Density and formation energy for a set of crystals of two elements

This table gives calculated density and formation energy for 13 crystals of two elements. The method is MACE-MPA-0+D3(BJ), and the calculations were done in MACE 0.3.16. The mean atomic mass is not a calculated result. It follows from the chemical formula.

| crystal | mean atomic mass (u) | density (g/cm³) | formation energy (eV/atom) |
|---|---|---|---|
| SiO2 (P6_222) | 20 | 2.41 | −2.99 |
| MgS2 (R-3m) | 29 | 2.47 | −1.00 |
| GeO2 (P6_3/mmc) | 35 | 2.73 | −1.67 |
| Al2O3 (C2/m) | 20 | 3.57 | −3.23 |
| SiO2 (fluorite) | 20 | 4.24 | −1.95 |
| ZrS2 (Pca2_1) | 52 | 4.44 | −1.57 |
| GaTe (C2/m) | 99 | 5.60 | −0.32 |
| CdTe (wurtzite) | 120 | 5.67 | −0.36 |
| GeO2 (rutile) | 35 | 6.06 | −1.89 |
| Al2Ru (I4/mmm) | 52 | 6.42 | −0.73 |
| Ag2S (P2_12_12_1) | 83 | 7.64 | −0.07 |
| WS2 (P6_3/mmc) | 83 | 7.65 | −0.96 |
| HfO2 (P4_2/mnm) | 70 | 9.27 | −3.76 |

At one end of the density column stands HfO2 with 9.27 g/cm³. At the other end stands SiO2 (P6_222) with 2.41 g/cm³. The mean atomic mass mostly follows the density. A higher density usually comes with a higher mean atomic mass. Not every crystal fits. HfO2 has the higher density (9.27 g/cm³, against 5.67 g/cm³ for CdTe) but the lower mean atomic mass (70 u, against 120 u). The lower density of CdTe comes from the space its atoms occupy. They need 35.1 Å³ each, compared with 12.6 Å³ for HfO2, and this outweighs their greater mass.